The following table gives calculated values for the density and minimum direct gap of 9 crystals of space group P3m1. The calculations were carried out in VASP with SCAN.

| crystal | density (g/cm³) | minimum direct gap (eV) |
|---|---|---|
| Ca2PI | 3.0 | 2.6 |
| Ca2AsI | 3.4 | 2.5 |
| Ca2SbI | 3.5 | 2.2 |
| Ca2BiI | 4.3 | 1.7 |
| SiGe3 | 4.6 | 0.3 |
| AlInSbAs | 4.9 | 0.2 |
| Zn3Se2S | 5.0 | 1.9 |
| Cd2TeS | 5.4 | 0.4 |
| GaIn3N4 | 6.7 | 0.2 |

The table suggests an inverse connection between minimum direct gap and density. Crystals with a larger minimum direct gap usually show a lower density. Not every crystal fits this picture. For Zn3Se2S the minimum direct gap is 1.9 eV, which is larger than the 0.3 eV of SiGe3, but for SiGe3 the density is 4.6 g/cm³, and that of Zn3Se2S, 5.0 g/cm³, is higher. It is useful to divide the table into two groups. For the 4 crystals that contain calcium, the mean minimum direct gap is 2.2 eV. For the other crystals it is 0.6 eV.